### Mean nearest-neighbour distance and surface energy of films with (11-20) faces

Here we collect 12 films with (11-20) faces. For each, the mean nearest-neighbour distance and surface energy were calculated with SevenNet-0, using SevenNet.

<table>
<tr><th>crystal</th><th>crystal structure</th><th>film</th><th>mean nearest-neighbour distance (Å)</th><th>surface energy (J/m²)</th></tr>
<tr><td>AgAu(11-20)</td><td>WC type</td><td>7.3 Å</td><td>2.84</td><td>0.86</td></tr>
<tr><td>KIn2AgSe2(11-20)</td><td>P-3m1</td><td>6.1 Å</td><td>2.82</td><td>0.27</td></tr>
<tr><td>Cd5Te4Se(11-20)</td><td>R3m</td><td>6.9 Å</td><td>2.76</td><td>0.19</td></tr>
<tr><td>CaSi2(11-20)</td><td>R-3m</td><td>3.8 Å</td><td>2.58</td><td>0.81</td></tr>
<tr><td>TaNb2P3(11-20)</td><td>P-6m2</td><td>6.7 Å</td><td>2.48</td><td>1.88</td></tr>
<tr><td>Ca2NF(11-20)</td><td>R-3m</td><td>5.3 Å</td><td>2.32</td><td>1.08</td></tr>
<tr><td>LaY3O6(11-20)</td><td>P3m1</td><td>5.6 Å</td><td>2.20</td><td>1.20</td></tr>
<tr><td>V2AsC(11-20)</td><td>P6_3/mmc</td><td>7.7 Å</td><td>2.12</td><td>1.96</td></tr>
<tr><td>MgZnO2(11-20)</td><td>R-3m</td><td>6.1 Å</td><td>2.01</td><td>1.71</td></tr>
<tr><td>ScZnInO4(11-20)</td><td>R3m</td><td>5.1 Å</td><td>1.98</td><td>1.02</td></tr>
<tr><td>InCuO2(11-20)</td><td>P3m1</td><td>3.5 Å</td><td>1.96</td><td>0.39</td></tr>
<tr><td>BePdF6(11-20)</td><td>R-3</td><td>12.0 Å</td><td>1.73</td><td>0.20</td></tr>
</table>

Knowing the surface energy of a crystal here tells us little about its mean nearest-neighbour distance. For the mean nearest-neighbour distance, the two extremes are AgAu(11-20), at 2.84 Å, and BePdF6(11-20), at 1.73 Å.